This brief covers 16 crystals that contain yttrium. Their density of states near the Fermi level and minimum optical phonon frequency, as listed in the table, were calculated with PBEsol in the unnamed plane-wave code. The values of mean atomic mass derive from the composition, not from the calculations.

```
crystal               mean atomic mass (u)  DOS within 0.2 eV of the Fermi level (states/eV per atom)  min. optical phonon at Γ (cm⁻¹)
YPtSn (half-Heusler)                134.23                                                      1.077                              112
Y2Mn2AlSb (Amm2)                     72.74                                                      1.251                              102
YZrHf2 (Pmm2)                       134.28                                                      0.821                               70
Y6Al2N (Fm-3m)                       66.82                                                      0.685                               51
LiYGe (P6_3mc)                       56.16                                                      0.183                               34
YSc3N (Pm-3m)                        47.56                                                      1.592                              165
YGa2 (P6/mmm)                        76.12                                                      0.415                               35
Y5AuTe4 (I4/m)                      115.19                                                      0.403                               55
YGaAu (P6_3/mmc)                    118.53                                                      0.449                               33
Y6Al2O (Fm-3m)                       67.04                                                      0.771                               50
Li3Y (Fm-3m)                         27.43                                                      1.216                              222
YAlPt2P (P4/nmm)                    107.40                                                      0.665                               56
YTe (WC type)                       108.25                                                      1.320                              161
Y6Al2C (Fm-3m)                       66.60                                                      0.656                               46
YTiSn (P4/nmm)                       85.16                                                      1.099                               84
Y3ZnN (Pm-3m)                        69.22                                                      0.845                               98
```

Minimum optical phonon frequency and density of states near the Fermi level broadly go together in this set, with a higher minimum optical phonon frequency usually matched by a higher density of states near the Fermi level. Y5AuTe4 and Y6Al2C run against this tendency. The minimum optical phonon frequency of Y5AuTe4 is higher (55 cm⁻¹ against 46 cm⁻¹), yet its density of states near the Fermi level is lower (0.403 states/eV per atom against 0.656 states/eV per atom).